Crystals that contain rhodium: formation energy, Young's modulus, product of resistivity and mean free path and Poisson's ratio

VASP 6.6.1 was used to calculate formation energy, Young's modulus, product of resistivity and mean free path and Poisson's ratio at the PBEsol level for 11 crystals that contain rhodium, and the table reports the values obtained.

| crystal | structure | formation energy (eV/atom) | Young's modulus (GPa) | resistivity × mean free path (×10⁻¹⁶ Ω m²) | Poisson's ratio |
|---|---|---|---|---|---|
| Ti3Rh2Mo | P4/mmm | -0.61 | 161 | 12.828 | 0.3665 |
| Al3CoNiRh | P4mm | -0.78 | 245 | 12.331 | 0.2846 |
| LiAl2Rh | Heusler | -0.70 | 166 | 8.310 | 0.2853 |
| PdRh | P4/mmm | 0.11 | 272 | 3.994 | 0.3174 |
| FeRh | CsCl type | 0.03 | 230 | 7.406 | 0.3320 |
| PtRhRu2 | I4/mmm | 0.05 | 483 | 3.850 | 0.2502 |
| PtRhMo2 | Pmm2 | -0.31 | 426 | 8.623 | 0.2662 |
| In3Rh2 | P-3m1 | -0.36 | 128 | 10.037 | 0.3384 |
| Al3NiRhRu | P4mm | -0.83 | 284 | 16.303 | 0.2627 |
| NbRh | P4/mmm | -0.43 | 242 | 5.631 | 0.3355 |
| AlCuRh2 | Pmm2 | -0.40 | 237 | 9.338 | 0.3151 |

Product of resistivity and mean free path and formation energy tend to move in opposite directions in this table. Compare PtRhMo2 (product of resistivity and mean free path 8.623 ×10⁻¹⁶ Ω m², formation energy -0.31 eV/atom) with NbRh (product of resistivity and mean free path 5.631 ×10⁻¹⁶ Ω m², formation energy -0.43 eV/atom). Here the crystal with the larger product of resistivity and mean free path has the higher formation energy.